**Density, effective electron mass and band gap for crystals that contain indium**

The data cover 8 crystals that contain indium. Their density, effective electron mass and band gap were computed in VASP at the PBE level. Measured volumes are usually slightly smaller than those from PBE. The calculated densities are thus slightly too low. The calculations cover crystals that may never have been made. Some of them exist only on paper.

```
crystal            density (g/cm³)  electron mass (mₑ)  band gap (eV)
LuAlGaInO6 (Cm)               6.75                0.29          2.241
InBN2 (I-42d)                 6.50                0.30          1.759
Zn2Ga3InO8 (Cm)               5.94                0.18          1.102
ScInO3 (R-3c)                 5.42                0.34          1.871
NaInTe2 (I4/mcm)              5.07                0.23          0.609
AlGa3In2As5P (P1)             4.83                0.02          0.297
InAgPCl (P3m1)                4.41                0.11          0.824
Al2GaIn4P7 (R3m)              3.96                0.10          0.735
```

The effective electron mass mostly rises with the band gap. Crystals with a larger band gap usually show a larger effective electron mass. Against the trend, the effective electron mass of InAgPCl is smaller than that of NaInTe2, at 0.11 mₑ against 0.23 mₑ. This holds although the band gap of InAgPCl is larger, at 0.824 eV against 0.609 eV. The 3 crystals that contain phosphorus have a mean effective electron mass of 0.08 mₑ. The other crystals have a mean of 0.27 mₑ.